## Density of states near the Fermi level and Fermi velocity in crystals of three elements, calculated values

The density of states near the Fermi level and Fermi velocity shown for these 9 crystals of three elements come from PW91 calculations run in SIESTA 5.4.2. The crystal structures were relaxed with PBE beforehand. Unlike the other columns, the mean atomic mass follows directly from the formula.

| crystal | structure | DOS within 0.2 eV of the Fermi level (states/eV per atom) | mean atomic mass (u) | mean Fermi velocity (×10⁵ m/s) |
|---|---|---|---|---|
| Mn2CoPd | P4/mmm | 0.4 | 69 | 3.54 |
| ZrNbC2 | P-6m2 | 0.7 | 52 | 2.94 |
| AlCoCu | half-Heusler | 1.1 | 50 | 2.50 |
| CoNi2Pd | P4/mmm | 1.2 | 71 | 2.97 |
| YInCu2 | Heusler | 0.4 | 83 | 6.77 |
| FeCoNi | P3m1 | 1.2 | 58 | 2.51 |
| CoPdRu2 | P4/mmm | 1.4 | 92 | 3.28 |
| NiCu2Ru | R3m | 1.0 | 72 | 3.24 |
| NiAg2Ru | R3m | 1.0 | 94 | 3.24 |

The Fermi velocity and the mean atomic mass mostly rise together across the table. Mn2CoPd runs against this: its Fermi velocity is higher than that of NiAg2Ru (3.54 ×10⁵ m/s against 3.24 ×10⁵ m/s), yet its mean atomic mass is lower (69 u against 94 u). Of the crystals listed, YInCu2 has the highest Fermi velocity, at 6.77 ×10⁵ m/s, and AlCoCu the lowest, at 2.50 ×10⁵ m/s. With almost equal Fermi velocity, 2.94 ×10⁵ m/s for ZrNbC2 and 2.97 ×10⁵ m/s for CoNi2Pd, the two differ clearly in mean atomic mass: 52 u against 71 u.